Maximum atomic spin moment and density of states near the Fermi level of crystals of four elements

Listed are 10 crystals of four elements and their maximum atomic spin moment and density of states near the Fermi level. The calculations used PBE and were carried out in Quantum ESPRESSO. Before these calculations, the structures had been relaxed with PBEsol. Unlike the other columns, the mean atomic mass needs no calculation. The formula fixes it.

| crystal | structure | mean atomic mass (u) | max. spin moment of an atom (μB) | DOS within 0.2 eV of the Fermi level (states/eV per atom) |
|---|---|---|---|---|
| MnCoPdPt5 | Pmm2 | 149 | 3.48 | 1.19 |
| MnCoNi5Au | Pmmm | 76 | 3.03 | 1.12 |
| Mn4AlPd2Bi | Cm | 84 | 3.45 | 0.86 |
| Ti2FeTe3Se | Cm | 88 | 2.04 | 0.83 |
| MnFe2NiGe2 | P3m1 | 62 | 2.59 | 0.82 |
| FeRuBi2O6 | R3 | 67 | 3.42 | 0.61 |
| Ca3TiAs2C | P-6m2 | 47 | 0.51 | 0.56 |
| Ta4CoRuMo2 | R-3m | 134 | 1.09 | 0.48 |
| InCo3BiS2 | R-3m | 81 | 0.31 | 0.47 |
| La2AlRuO6 | I4/m | 50 | 0.54 | 0.43 |

The maximum atomic spin moment ranges from 0.31 μB for InCo3BiS2 to 3.48 μB for MnCoPdPt5. In most pairs of crystals, the one with the larger maximum atomic spin moment also has the higher density of states near the Fermi level. FeRuBi2O6 and Ti2FeTe3Se go against this. Although FeRuBi2O6 has the larger maximum atomic spin moment of the two (3.42 μB and 2.04 μB), its density of states near the Fermi level of 0.61 states/eV per atom is lower than the 0.83 states/eV per atom of Ti2FeTe3Se.